### Table of change in volume per atom and distance to the site's neighbours for germanium-doped crystals that contain phosphorus

The table lists change in volume per atom and distance to the site's neighbours for 12 germanium-doped crystals that contain phosphorus. All values were calculated with PET-MAD-S 1.6 in UPET.

```json
[
  {"crystal": "In4SbP2N", "crystal structure": "P-4m2", "defect": "Ge-doped, cell of 32 atoms", "change in volume (%)": 0.73, "mean distance to neighbours (Å)": 2.54},
  {"crystal": "Al2AsP", "crystal structure": "P3m1", "defect": "Ge-doped, cell of 32 atoms", "change in volume (%)": 1.25, "mean distance to neighbours (Å)": 2.40},
  {"crystal": "Al3InSbP3", "crystal structure": "Pmm2", "defect": "Ge-doped, cell of 32 atoms", "change in volume (%)": -1.39, "mean distance to neighbours (Å)": 2.38},
  {"crystal": "Ga5AsP4", "crystal structure": "R3m", "defect": "Ge-doped, cell of 30 atoms", "change in volume (%)": 0.18, "mean distance to neighbours (Å)": 2.37},
  {"crystal": "GaBAsP", "crystal structure": "R3m", "defect": "Ge-doped, cell of 28 atoms", "change in volume (%)": -0.77, "mean distance to neighbours (Å)": 2.26},
  {"crystal": "Al5As4P", "crystal structure": "Imm2", "defect": "Ge-doped, cell of 30 atoms", "change in volume (%)": 0.40, "mean distance to neighbours (Å)": 2.41},
  {"crystal": "GaP", "crystal structure": "zinc blende", "defect": "Ge-doped, cell of 32 atoms", "change in volume (%)": 0.99, "mean distance to neighbours (Å)": 2.38},
  {"crystal": "AlP", "crystal structure": "NiAs type", "defect": "Ge-doped, cell of 72 atoms", "change in volume (%)": 0.18, "mean distance to neighbours (Å)": 2.54},
  {"crystal": "GaInAsP", "crystal structure": "C222", "defect": "Ge-doped, −2.4% biaxial strain in the (110) plane, cell of 32 atoms", "change in volume (%)": 0.20, "mean distance to neighbours (Å)": 2.43},
  {"crystal": "Ga2PN", "crystal structure": "P3m1", "defect": "Ge-doped, cell of 36 atoms", "change in volume (%)": 0.46, "mean distance to neighbours (Å)": 2.35},
  {"crystal": "Ga2AsP", "crystal structure": "Cm", "defect": "Ge-doped, +2% biaxial strain in the (010) plane, cell of 32 atoms", "change in volume (%)": 0.07, "mean distance to neighbours (Å)": 2.43},
  {"crystal": "AlGa3P2N2", "crystal structure": "P3m1", "defect": "Ge-doped, cell of 32 atoms", "change in volume (%)": 4.98, "mean distance to neighbours (Å)": 2.34}
]
```

- For Ge-doped Ga2PN the distance to the site's neighbours is 2.35 Å, and for Ge-doped AlGa3P2N2 it is 2.34 Å. These are close. The change in volume per atom is 0.46 % and 4.98 %, which is a clear difference.
- No clear tendency links the distance to the site's neighbours to the change in volume per atom in these data.
- The 7 crystals that contain gallium have a mean distance to the site's neighbours of 2.37 Å. The other crystals have a mean distance to the site's neighbours of 2.45 Å.